# Table of shear modulus, Poisson's ratio, transverse speed of sound and density: crystals that contain vanadium

The shear modulus, Poisson's ratio, transverse speed of sound and density below were calculated for 11 crystals that contain vanadium with PBE, using the unnamed plane-wave code.

| crystal | structure | shear modulus (GPa) | Poisson's ratio | transverse speed of sound (km/s) | density (g/cm³) |
|---|---|---|---|---|---|
| ZrV2 | cubic Laves | 8.7 | 0.4694 | 1.163 | 6.45 |
| NbVW2 | C2/m | 72.2 | 0.3616 | 2.325 | 13.36 |
| HfVSi2 | Pmmm | 56.9 | 0.3188 | 2.712 | 7.73 |
| V2Mn2O7 | C2/m | 34.6 | 0.3452 | 2.990 | 3.87 |
| Ba3V2O7 | I4/mmm | 59.8 | 0.2724 | 3.110 | 6.18 |
| ZrVSi2 | Pmmm | 51.8 | 0.3264 | 3.131 | 5.28 |
| Sr2ScVO6 | I4/m | 49.8 | 0.3525 | 3.191 | 4.89 |
| VWO4 | Cmmm | 113.4 | 0.2786 | 3.848 | 7.65 |
| VW2N3 | Amm2 | 203.4 | 0.2592 | 3.956 | 13.00 |
| NbVN2 | Pmm2 | 224.5 | 0.2100 | 5.561 | 7.26 |
| Sc2VN3 | P-3m1 | 170.8 | 0.2056 | 5.914 | 4.88 |

The shear modulus is mostly lower where the Poisson's ratio is higher. NbVW2 and ZrVSi2 break the pattern. The Poisson's ratio of NbVW2 is higher (0.3616 against 0.3264), but its shear modulus is higher (72.2 GPa against 51.8 GPa).

Mean shear modulus: 199.6 GPa for the 3 crystals that contain nitrogen, 55.9 GPa for the rest. Of all entries, NbVN2 has the highest shear modulus (224.5 GPa) and ZrV2 the lowest (8.7 GPa).